Calculated maximum gap near the Fermi level and distance to the site's neighbours for point defects in crystals that contain zirconium

The table lists the maximum gap near the Fermi level and distance to the site's neighbours of 13 point defects in crystals that contain zirconium. All values were calculated with PBE in VASP 6.6.1.

| crystal | crystal structure | defect | max. gap near the Fermi level (eV) | mean distance to neighbours (Å) |
|---|---|---|---|---|
| Zr3GeO8 | I-42m | 8.33% V | 1.9 | 1.8667 |
| ZrO2 | P4_2/nmc | 25% Ta | 3.7 | 1.9788 |
| Zr3HfO8 | Amm2 | Ta-doped, cell of 24 atoms | 3.8 | 2.0027 |
| ZrHfO4 | Cmmm | 12.5% Ga | 3.5 | 2.0549 |
| ZrSiO4 | I4_1/amd | Cl-doped, cell of 36 atoms | 4.2 | 2.0613 |
| Ba2ZrSnO6 | P4/mmm | Sc-doped, cell of 40 atoms | 2.0 | 2.1314 |
| ZrTi3O8 | P2/m | F-doped, cell of 24 atoms | 2.2 | 2.2033 |
| ZrTiO4 | I-4m2 | Y-doped, cell of 30 atoms | 2.3 | 2.2290 |
| BaZr2PbO6 | Pmm2 | 8.33% F | 3.4 | 2.2709 |
| ZrTiPb2O6 | P4mm | 16.7% Cl | 1.9 | 2.4849 |
| Zr2Co2BiSb | R3m | Se-doped, cell of 24 atoms | 1.0 | 2.5955 |
| Zr2Rh2BiSb | R3m | Sn-doped, cell of 24 atoms | 1.0 | 2.7649 |
| Zr2Fe2AsI | R3m | Pb-doped, cell of 24 atoms | 0.5 | 2.8698 |

As a rule, the maximum gap near the Fermi level is smaller where the distance to the site's neighbours is larger. The rule is not strict. Not every pair fits. For BaZr2PbO6 with 8.33% F the distance to the site's neighbours is 2.2709 Å and the maximum gap near the Fermi level is 3.4 eV. For Zr3GeO8 with 8.33% V they are 1.8667 Å and 1.9 eV. The maximum gap near the Fermi level of BaZr2PbO6 with 8.33% F is larger, although its distance to the site's neighbours is larger. Pb-doped Zr2Fe2AsI has the largest distance to the site's neighbours in the table, 2.8698 Å. Zr3GeO8 with 8.33% V has the smallest distance to the site's neighbours, 1.8667 Å. Crystals that contain oxygen: 10 entries, mean distance to the site's neighbours 2.1284 Å. All others: mean distance to the site's neighbours 2.7434 Å.